Formation energy and density of crystals of space group R-3m

The table below lists the formation energy and density of 8 crystals of space group R-3m, all calculated with PBEsol in VASP.

<table>
<tr><th>crystal</th><th>formation energy (eV/atom)</th><th>density (g/cm³)</th></tr>
<tr><td>AlGa2In2N5</td><td>-0.22</td><td>7.4</td></tr>
<tr><td>Zn2PdPtO4</td><td>-0.83</td><td>9.1</td></tr>
<tr><td>LiCu</td><td>0.02</td><td>4.8</td></tr>
<tr><td>RbTlO2</td><td>-1.08</td><td>8.0</td></tr>
<tr><td>TiNbGe2</td><td>-0.36</td><td>6.9</td></tr>
<tr><td>Zn3CdO4</td><td>-1.28</td><td>7.3</td></tr>
<tr><td>Ni3Sn2P2</td><td>-0.31</td><td>7.4</td></tr>
<tr><td>Ti2Fe4PbC</td><td>0.25</td><td>9.0</td></tr>
</table>

We could not find any clear connection between the density and the formation energy in these crystals. Zn2PdPtO4 shows the highest density in this set, 9.1 g/cm³, and LiCu the lowest, 4.8 g/cm³. A similar density does not guarantee a similar formation energy, as Zn2PdPtO4 and Ti2Fe4PbC show. Their density values are 9.1 g/cm³ and 9.0 g/cm³, but their formation energy values are -0.83 eV/atom and 0.25 eV/atom.